Single layers compared by mean nearest-neighbour distance and minimum direct gap

Using VASP with r2SCAN, we calculated the mean nearest-neighbour distance and minimum direct gap of 10 single layers. Here are the numbers.

| crystal | mean nearest-neighbour distance (Å) | minimum direct gap (eV) |
|---|---|---|
| Na2IBr | 2.914 | 4.795 |
| CdIBr | 2.887 | 3.139 |
| GeBi2Se4 | 2.820 | 0.587 |
| GaI3 | 2.795 | 1.817 |
| SnPbSe2 | 2.757 | 1.749 |
| AuI | 2.620 | 2.672 |
| ZrTiP2Cl2 | 2.488 | 1.946 |
| TaIBrO | 2.333 | 1.356 |
| V2MoO8 | 1.716 | 2.099 |
| AlBN2 | 1.532 | 3.897 |

For this set of crystals, knowing the minimum direct gap tells us little about the mean nearest-neighbour distance.